Computed elastic constant C13 and elastic constant C33 of crystals of space group P3m1

The table lists elastic constant C13 and elastic constant C33 for 8 crystals of space group P3m1, calculated at the GFN1-xTB level with tblite 0.8.0. The formula alone fixes the mean atomic mass, so this column is not a computed result.

| crystal | C13 (GPa) | C33 (GPa) | mean atomic mass (u) |
|---|---|---|---|
| TaW2MoS8 | 13.54 | 87.38 | 75.09 |
| Ga5InAs3P3 | 41.26 | 113.60 | 65.09 |
| AlIn3P4 | 42.59 | 132.53 | 61.92 |
| In3AsP2 | 43.25 | 101.51 | 80.22 |
| Ga2In3AsN6 | 52.80 | 135.53 | 53.57 |
| Si5Ge3SnC3 | 67.85 | 215.90 | 42.75 |
| GaB3P2N2 | 74.78 | 389.57 | 24.01 |
| HfSi3C4 | 76.31 | 323.25 | 38.85 |

Where the elastic constant C33 is higher, the elastic constant C13 is mostly higher too. Ga5InAs3P3 and In3AsP2 go against this tendency: Ga5InAs3P3 has the higher elastic constant C33 (113.60 GPa against 101.51 GPa), yet its elastic constant C13 is lower (41.26 GPa against 43.25 GPa). The elastic constants C13 span 13.54 GPa (TaW2MoS8) to 76.31 GPa (HfSi3C4).